The table lists the calculated gap between filled and empty levels and outward shift of the neighbours of 10 tellurium vacancies. All values were obtained with rev-vdW-DF2 in VASP 6.6.1.

| crystal | crystal structure | defect | gap between filled and empty levels (eV) | mean outward shift of neighbours (Å) |
|---|---|---|---|---|
| W3MoTe8 | P-6m2 | Te vacancy (site 3 of 4), cell of 35 atoms | 0.455 | −0.24 |
| Y2Ge2Te5 | P-3m1 | Te vacancy (next to 3 Ge and 3 Y), cell of 35 atoms | 0.697 | −0.23 |
| WTe2 | P6_3/mmc | Te vacancy, +2.4% biaxial strain in the (0001) plane, cell of 23 atoms | 0.267 | −0.16 |
| SnBiSbTe4 | R3m | Te vacancy (next to 3 Sb and 3 Sn), cell of 27 atoms | 0.139 | −0.13 |
| Mo4Te6SeS | Pm | Te vacancy (site 4 of 6), cell of 23 atoms | 0.190 | −0.09 |
| WMo3Te8 | Pmm2 | Te vacancy (site 3 of 4), cell of 23 atoms | 0.139 | −0.08 |
| Mo4Te5Se3 | Pm | Te vacancy (site 5 of 5), cell of 23 atoms | 0.206 | −0.08 |
| Mo2TeS3 | Pmn2_1 | Te vacancy, cell of 23 atoms | 0.280 | −0.07 |
| Ge2Bi2Te5 | P-3m1 | Te vacancy (next to 6 Ge), cell of 35 atoms | 0.000 | −0.07 |
| WMoTe3Se | Cm | Te vacancy (site 6 of 6), cell of 23 atoms | 0.000 | −0.06 |

The outward shift of the neighbours is largest for the Te vacancy in WMoTe3Se, at −0.06 Å, and smallest for the Te vacancy in W3MoTe8, at −0.24 Å. Crystals with a larger outward shift of the neighbours tend to have a smaller gap between filled and empty levels. The Te vacancy in Mo2TeS3 and the Te vacancy in SnBiSbTe4 depart from this tendency. The outward shift of the neighbours of the Te vacancy in Mo2TeS3 is larger (−0.07 Å against −0.13 Å), but its gap between filled and empty levels is larger (0.280 eV against 0.139 eV). The mean outward shift of the neighbours is −0.08 Å among the 3 crystals that contain selenium and −0.14 Å among the others.